**Worked example on crystals of space group C2/m: maximum zone-centre phonon frequency without LO shift, mean nearest-neighbour distance, bulk modulus and Young's modulus**

The table below listed the maximum zone-centre phonon frequency without LO shift, mean nearest-neighbour distance, bulk modulus and Young's modulus of 11 crystals of space group C2/m, all calculated with PET-OMat-S in UPET 0.3.1.

```
crystal	max. phonon at Γ, no LO shift (cm⁻¹)	mean nearest-neighbour distance (Å)	bulk modulus (GPa)	Young's modulus (GPa)
Ni3RuN	654	1.906	209.5	165.6
CrMo3N2	614	2.038	261.3	309.1
Ti6CN5	672	2.121	269.4	414.0
ScTaPb2O6	780	2.143	152.4	183.7
Sc7AlN8	669	2.207	196.4	351.3
YSc3In2N6	583	2.287	170.7	270.4
Sn6C5	467	2.367	89.6	153.0
Ni2CuRu2	258	2.515	204.4	254.0
Zr4CoIr7	270	2.691	231.0	261.9
Ca5SeS4	265	2.856	52.2	89.5
Pb5TeS4	205	2.995	45.5	63.4
```

Reading down the column, we found the largest mean nearest-neighbour distance for Pb5TeS4 (2.995 Å) and the smallest mean nearest-neighbour distance for Ni3RuN (1.906 Å). When the crystals were compared by mean nearest-neighbour distance and by maximum zone-centre phonon frequency without LO shift, a larger mean nearest-neighbour distance was mostly matched by a lower maximum zone-centre phonon frequency without LO shift. Comparing ScTaPb2O6 with Ni3RuN gave a counterexample. The mean nearest-neighbour distance of ScTaPb2O6, 2.143 Å, was larger than that of Ni3RuN, 1.906 Å, whereas its maximum zone-centre phonon frequency without LO shift, 780 cm⁻¹, was higher than the 654 cm⁻¹ found for Ni3RuN.